### Calculated work function and mean nearest-neighbour distance for films that contain silicon

This entry collects work function and mean nearest-neighbour distance for 13 films that contain silicon. None of the values is measured: I calculated all of them in the unnamed plane-wave code with PBEsol.

| crystal | crystal structure | film | work function (eV) | mean nearest-neighbour distance (Å) |
|---|---|---|---|---|
| MoSi2(110) | I4/mmm | 6.8 Å | 4.3 | 2.5507 |
| Zr2Hf13Si10(101) | – | 8 Å, Zr at the surface | 3.7 | 2.5955 |
| Ti2ReWSi2(10-10) | – | 8 Å, W at the surface | 4.6 | 2.4873 |
| Th2SiGe(010) | – | 12 Å, Th at the surface | 3.4 | 2.8310 |
| ZrTi2Si3(100) | – | 11 Å, Zr at the surface | 3.5 | 2.6509 |
| TaWSi4(010) | – | 8 Å, Si at the surface | 4.3 | 2.5342 |
| CoPtSi2(010) | – | 12 Å, Pt at the surface | 4.8 | 2.2778 |
| Ni2PdPtSi4(010) | – | 12 Å, Pd at the surface | 4.4 | 2.3192 |
| Ni3SiGe2(001) | – | 9 Å, Si at the surface | 4.4 | 2.2872 |
| ZrSi(001) | Pnma | 10.6 Å | 3.9 | 2.5611 |
| NiSi2(111) | fluorite | 12.4 Å | 4.6 | 2.3113 |
| Si3Ge6SnPb2(10-10) | P31m | 6.2 Å | 4.1 | 2.4557 |
| LaCeFe2Si2(100) | – | 8 Å, Ce at the surface | 3.6 | 2.4368 |

Where one crystal has a larger work function than another, its mean nearest-neighbour distance is usually smaller. Compare MoSi2(110) and LaCeFe2Si2(100). Although the work function of MoSi2(110) (4.3 eV) is larger than that of LaCeFe2Si2(100) (3.6 eV), the mean nearest-neighbour distance of MoSi2(110) (2.5507 Å) is larger than that of LaCeFe2Si2(100) (2.4368 Å). Taking only the 3 crystals that contain zirconium, I get a mean work function of 3.7 eV. For the rest the mean is 4.2 eV.